# Results for crystals of space group P2_1/m that contain copper: lattice parameter c and mean nearest-neighbour distance

For 11 crystals of space group P2_1/m that contain copper, the lattice parameter c and mean nearest-neighbour distance were calculated with PBEsol using VASP 6.6.1, and the results are given below.

```
crystal,c (Å),mean nearest-neighbour distance (Å)
CuBiO2,6.579,1.91
CuSnO2,6.916,1.97
Cu2SO,5.625,2.19
Al2CuAu,6.316,2.50
AlCu,6.761,2.50
NiCu2Sn,5.409,2.56
CuAg,6.860,2.56
Cu2PdSn,5.484,2.61
CuAu2Sn,5.846,2.70
In2CuSn,8.331,2.76
CuAg5Sn2,7.793,2.85
```

The largest lattice parameter c was found for In2CuSn, at 8.331 Å. The smallest lattice parameter c belonged to NiCu2Sn, at 5.409 Å. The mean nearest-neighbour distance showed no clear dependence on lattice parameter c across the table. The lattice parameter c of CuSnO2 (6.916 Å) was close to that of CuAg (6.860 Å). Their mean nearest-neighbour distance, however, was clearly different, at 1.97 Å and 2.56 Å.